**Net spin moment per atom and volume per atom for a set of crystals of space group Cm**

Values of net spin moment per atom and volume per atom were computed with PBE in VASP for 8 crystals of space group Cm. They are listed below.

\begin{tabular}{lrr}
\hline
crystal & net moment per atom (μB) & volume per atom (Å³) \\
\hline
NbCrFe & 0.0 & 13.5 \\
MnSiCO & 0.0 & 11.3 \\
Mn7CrAs4P2 & 0.0 & 13.5 \\
La2Mg17Mn4 & 0.3 & 22.6 \\
La11MnNi3Ge6 & 0.2 & 26.6 \\
Fe2BiSbO6 & 1.0 & 14.4 \\
V5W5Si6 & 0.0 & 13.9 \\
MgNiSe2 & 0.1 & 22.5 \\
\hline
\end{tabular}

- The volume per atom ranges from 11.3 Å³ for MnSiCO to 26.6 Å³ for La11MnNi3Ge6.
- For most crystals in the table, a larger volume per atom corresponds to a larger net spin moment per atom.
- La11MnNi3Ge6 has a larger volume per atom than Fe2BiSbO6 (26.6 Å³ against 14.4 Å³), but its net spin moment per atom is smaller (0.2 μB against 1.0 μB).